The table below lists the effective electron mass and effective hole mass I have calculated so far for 6 crystals of three elements, using PBEsol+D3(BJ) in GPAW 26.7.0. For the structures I used geometries previously relaxed with HSE06. Mean atomic masses follow from the formulas alone. They are not output of the calculations.

```
crystal   structure  mean atomic mass (u)  electron mass (mₑ)  hole mass (mₑ)
Na3AsSe4      I-43m                  57.5               0.814           0.856
ZnSiP2        P-4m2                  38.9               0.347           0.267
SnSeS            Pc                  76.6               0.305           0.643
In2Ge2O7       C2/m                  44.3               0.241           1.238
MgCdS2         P3m1                  50.2               0.184           0.493
Mg3ZnSe4      P-43m                  56.8               0.159           0.400
```

Of the crystals in the table, Na3AsSe4 has the largest effective electron mass (0.814 mₑ) and Mg3ZnSe4 the smallest effective electron mass (0.159 mₑ). The values of effective electron mass do not follow the effective hole mass in any obvious way.